## The work function and maximum atomic spin moment of films with (001) faces

This table gives the work function and maximum atomic spin moment of 10 films with (001) faces. The figures were calculated, using PBE within GPAW 26.7.0.

```
crystal        crystal structure                     film  work function (eV)  max. spin moment of an atom (μB)
CeFeNiSi(001)               Cmcm                    8.0 Å               3.821                             1.175
Fe(001)                      bcc                   15.6 Å               3.889                             2.892
CePtSi2(001)                Cmcm                    8.5 Å               3.926                             0.562
MnSi(001)                  P2_13                    6.8 Å               4.274                             2.730
NiO(001)               rock salt                    6.3 Å               4.345                             1.334
Fe2MoB4(001)                Immm                    6.3 Å               4.464                             1.673
Co5Ni2(001)                    –  12 Å, Ni at the surface               4.787                             1.768
Fe2Co(001)                     –  12 Å, Fe at the surface               4.800                             2.687
FeB(001)                    Cmcm                    5.9 Å               4.969                             1.762
FeCoMo(001)                    –  12 Å, Mo at the surface               5.384                             2.510
```

Of the crystals listed, FeCoMo(001) has the largest work function (5.384 eV) and CeFeNiSi(001) the smallest (3.821 eV). Knowing the maximum atomic spin moment of a crystal here tells us little about its work function. The 3 crystals that contain cobalt have a mean work function of 4.990 eV, the others a mean of 4.241 eV.